The density and volume per atom of 7 crystals of two elements are given below. These values come from calculations with PET-MAD-S 1.6 in UPET. The mean atomic mass is not a calculated result. It follows directly from the chemical formula.

| crystal | structure | density (g/cm³) | volume per atom (Å³) | mean atomic mass (u) |
|---|---|---|---|---|
| HfSn | Pnma | 11.003 | 22.4 | 148.6 |
| Ti3Bi | P6_3/mmc | 7.843 | 18.7 | 88.1 |
| WO3 | Pbcm | 6.914 | 13.9 | 58.0 |
| TlI | rock salt | 6.308 | 43.6 | 165.6 |
| ZrC | P6_3/mmc | 5.496 | 15.6 | 51.6 |
| Ge3N4 | P31c | 5.257 | 12.4 | 39.1 |
| V4P | Pm-3m | 4.965 | 15.7 | 46.9 |

Look at the column for the volume per atom. Its largest entry, 43.6 Å³, is that of TlI. Its smallest entry, 12.4 Å³, is that of Ge3N4. Compare any two crystals in the table. In most cases, the one with the larger volume per atom also has the higher mean atomic mass. An exception to the trend: V4P has a larger volume per atom than WO3 (15.7 Å³ against 13.9 Å³), but a lower mean atomic mass (46.9 u against 58.0 u).